Consider the following 6 crystals that contain tantalum. Their band gap, volume per atom and effective electron mass were calculated using SIESTA 5.4.2 at the PBEsol+U level, and the results are given in the table.

\begin{tabular}{lrrrr}
\hline
crystal & structure & band gap (eV) & volume per atom (Å³) & electron mass (mₑ) \\
\hline
TaNb2VO10 & P1 & 1.53 & 13.37 & 0.947 \\
TaSbO5 & I4mm & 1.39 & 18.79 & 0.838 \\
TaNbO5 & Pmn2\_1 & 1.85 & 13.85 & 0.515 \\
TaSbO5 & Amm2 & 0.74 & 14.11 & 0.488 \\
Rb3TaO8 & I-42m & 3.07 & 16.43 & 1.329 \\
Ta2MoO8 & Cmm2 & 0.99 & 13.80 & 0.631 \\
\hline
\end{tabular}

No crystal in the table exceeds the effective electron mass of Rb3TaO8, which is 1.329 mₑ, and none falls below that of TaSbO5 (Amm2), which is 0.488 mₑ. Crystals with a larger effective electron mass tend, on the whole, to have a larger band gap as well. Compare TaSbO5 (I4mm) with TaNbO5. The effective electron mass of TaSbO5 (I4mm) is larger (0.838 mₑ against 0.515 mₑ), while its band gap is smaller (1.39 eV against 1.85 eV).